Films that contain caesium and their minimum direct gap, mean nearest-neighbour distance and surface energy

Calculations with the unnamed code at the PBEsol level furnish the minimum direct gap, mean nearest-neighbour distance and surface energy of the 13 films that contain caesium collected in the following table.

```
crystal            crystal structure    film  minimum direct gap (eV)  mean nearest-neighbour distance (Å)  surface energy (J/m²)
CsCl(110)                  CsCl type  14.4 Å                      4.5                                3.483                    0.2
Cs3RbI2Br2(10-10)               R-3m   6.0 Å                      3.2                                3.459                    0.2
Cs3K2AgSb2(11-20)               R-3m   9.3 Å                      0.3                                3.197                    0.3
Cs5RbCl6(10-10)                P-3m1   4.2 Å                      3.7                                3.138                    0.2
CsCaBr3(10-10)              P6_3/mmc  20.0 Å                      4.2                                3.029                    0.1
Cs4CdAsP(11-20)                  R3m  12.4 Å                      0.6                                3.024                    0.2
CsCd4As3(11-20)                 R-3m   4.5 Å                      1.1                                2.720                    0.4
Cs2NbCuSe4(100)                 Fddd   5.7 Å                      0.2                                2.656                    0.8
CsAg3S2(100)                    C2/m  14.6 Å                      0.5                                2.609                    0.5
Cs2CuAuO2(010)                  C2/m   8.7 Å                      0.9                                2.195                    0.2
Cs3AlF6(110)                   Fm-3m   6.5 Å                      5.0                                2.130                    0.2
CsRbO2(100)                     Imm2   8.4 Å                      1.0                                2.117                    0.4
CsCN(010)                       Amm2  14.4 Å                      4.6                                1.853                    0.1
```

The extremes of minimum direct gap are found in Cs3AlF6(110) (5.0 eV) and Cs2NbCuSe4(100) (0.2 eV). Taken as a whole, the table shows the surface energy decreasing as the minimum direct gap increases, albeit not in every case. Compare CsCd4As3(11-20) with Cs4CdAsP(11-20): the minimum direct gap is larger for CsCd4As3(11-20) (1.1 eV, against 0.6 eV), whereas the surface energy is higher (0.4 J/m², against 0.2 J/m²). Another case of this kind concerns Cs3AlF6(110) and CsCaBr3(10-10). Although the minimum direct gap of Cs3AlF6(110) is larger (5.0 eV, as opposed to 4.2 eV for CsCaBr3(10-10)), its surface energy is higher, namely 0.2 J/m² against 0.1 J/m².